Here you find calculated effective hole mass and minimum direct gap for 9 crystals that contain sodium. The method is PBE, and the program is Elk 10.4.9. We did not relax the structures with the same method. The relaxation was done before, with PBEsol.

| crystal | structure | hole mass (mₑ) | minimum direct gap (eV) |
|---|---|---|---|
| NaI | rock salt | 0.75 | 3.7 |
| Na2Te | antifluorite | 0.64 | 2.1 |
| NaBr | rock salt | 0.98 | 4.2 |
| NaScO2 | R-3m | 1.00 | 4.8 |
| KNaI2 | R-3m | 0.92 | 3.8 |
| NaF | rock salt | 2.41 | 6.3 |
| Na2MgF4 | I4/mmm | 3.43 | 6.1 |
| NaBrF | I4/mmm | 1.16 | 1.2 |
| NaCl | rock salt | 1.29 | 5.2 |

Crystals with a larger minimum direct gap tend to have a larger effective hole mass as well. The trend is not strict. For KNaI2 the minimum direct gap is 3.8 eV, for NaBrF it is 1.2 eV. So KNaI2 has the larger minimum direct gap. But the effective hole mass of KNaI2 (0.92 mₑ) is smaller than that of NaBrF (1.16 mₑ). NaF has the largest minimum direct gap in the table, with 6.3 eV. NaBrF has the smallest minimum direct gap, with 1.2 eV.